Crystals that contain nickel: volume per atom, density, degree of spin polarisation near the Fermi level and net spin moment per atom

The following table brings together 7 crystals that contain nickel, with volume per atom, density, degree of spin polarisation near the Fermi level and net spin moment per atom for each, as calculated with PBEsol in the program VASP.

```
crystal,structure,volume per atom (Å³),density (g/cm³),degree of spin polarisation (%),net moment per atom (μB)
Fe3Ni2,P4/mmm,10.8,8.754,13.68,1.69
CoNi,P4/nmm,10.4,9.429,74.89,1.10
Co3Ni,P6_3/mmc,10.3,9.463,53.36,1.36
NbNi4Sn,F-43m,12.8,9.653,19.22,0.12
Co4NiCu2Pt,P2/m,11.4,11.255,69.26,0.93
MnNiAuGe,F-43m,14.1,11.255,11.33,1.01
CoNi2PtRu4,P4/mmm,12.5,12.883,8.08,0.31
```

Broadly speaking, a larger net spin moment per atom goes hand in hand with a lower density in this table. The comparison between Co4NiCu2Pt and NbNi4Sn breaks the pattern. The net spin moment per atom is 0.93 μB for Co4NiCu2Pt and 0.12 μB for NbNi4Sn, but the density of Co4NiCu2Pt, 11.255 g/cm³, is higher than the 9.653 g/cm³ found for NbNi4Sn. At one end of the range stands CoNi2PtRu4, whose density of 12.883 g/cm³ is the highest here. At the other end is Fe3Ni2, with 8.754 g/cm³.